For 11 crystals that contain tellurium, the table reports Debye temperature, elastic constant C12 and longitudinal speed of sound as obtained from calculations with SevenNet-l3i5. These calculations were carried out in SevenNet.

```
crystal	elastic Debye temperature (K)	C12 (GPa)	longitudinal speed of sound (km/s)
Zn2TeSe (P3m1)	218	41.24	3.8
ZnCuTe2 (P3m1)	141	43.36	3.1
GeSnTeSe (R3m)	173	23.97	3.0
Zn5Te4S (R3m)	214	35.70	3.8
Cd4TeSe3 (P3m1)	161	34.87	3.3
In2SnTe (I-42d)	107	28.73	2.7
Mg6TeS5 (P3m1)	314	42.64	5.6
Hg4TeSe3 (P3m1)	126	35.08	2.7
GaBiTeO6 (P312)	400	113.06	5.4
Cd4Hg2TeSe5 (P3m1)	150	36.34	3.1
MoTeO6 (P4mm)	630	166.36	7.7
```

The data show a tendency for the elastic constant C12 and the longitudinal speed of sound to move together. A crystal with a higher elastic constant C12 mostly has a higher longitudinal speed of sound. The trend does not hold for ZnCuTe2 relative to Zn5Te4S. The elastic constant C12 is higher for ZnCuTe2 (43.36 GPa) than for Zn5Te4S (35.70 GPa). The longitudinal speed of sound of ZnCuTe2 (3.1 km/s) is nonetheless lower than that of Zn5Te4S (3.8 km/s). ZnCuTe2 and Mg6TeS5 have nearly the same elastic constant C12, 43.36 GPa and 42.64 GPa. Their longitudinal speeds of sound differ clearly, at 3.1 km/s and 5.6 km/s. Of the crystals listed, MoTeO6 has the highest elastic constant C12, at 166.36 GPa. The lowest elastic constant C12 belongs to GeSnTeSe, at 23.97 GPa.